Using LAMMPS and EAM, I worked out the volume per atom and density of 17 crystals that contain nickel. The results are gathered in the table. The mean atomic mass in the table follows from the formula alone, not from any calculation.

| crystal | structure | volume per atom (Å³) | density (g/cm³) | mean atomic mass (u) |
|---|---|---|---|---|
| Fe3CoNi3 | Cm | 11.2 | 8.5 | 57.51 |
| CoNi2Cu | P4mm | 11.2 | 8.9 | 59.97 |
| NiCu | P2/m | 11.5 | 8.8 | 61.12 |
| CoNiCu2 | P2/m | 11.5 | 8.8 | 61.18 |
| Ni3Cu5 | P2/m | 11.6 | 8.8 | 61.73 |
| Ni2Cu5 | C2/m | 11.7 | 8.8 | 62.16 |
| ZrNi3 | Cu3Au type | 12.8 | 8.7 | 66.83 |
| Fe2Co3Ni6Pt | Pm | 11.2 | 10.3 | 69.64 |
| Fe3Ni4Pt | Pmmm | 11.3 | 10.9 | 74.67 |
| FeCo3Ni3Pt | C2/m | 11.2 | 11.2 | 75.48 |
| CoNi2Pd2 | I4mm | 12.7 | 10.2 | 77.83 |
| Fe4Ni2PdPt | P4/mmm | 12.1 | 11.0 | 80.28 |
| Fe2Ni6Pd3Pt | Pmm2 | 12.4 | 10.9 | 81.52 |
| Ni8Pd3Pt | C2/m | 12.2 | 11.1 | 81.99 |
| FeNi2Pt | Cmmm | 11.4 | 13.4 | 92.08 |
| CoNi2Pt | R-3m | 11.9 | 13.0 | 92.85 |
| Ni3Pt5 | Cmm2 | 13.3 | 18.0 | 143.93 |

The highest density in the table belongs to Ni3Pt5, at 18.0 g/cm³, and the lowest to Fe3CoNi3, at 8.5 g/cm³. I see a general tendency for the mean atomic mass to be higher when the density is higher. It is a tendency, not a law. CoNi2Cu and ZrNi3 break the pattern. With 8.9 g/cm³, CoNi2Cu has the higher density (against 8.7 g/cm³ for ZrNi3), while its mean atomic mass of 59.97 u is lower than the 66.83 u of ZrNi3. To get the density, take the mean atomic mass and divide it by the volume per atom. Working in u and Å³, the result times 1.6605 is the density in g/cm³. On average, the density is 12.2 g/cm³ for the 9 crystals that contain platinum and 8.9 g/cm³ for the rest.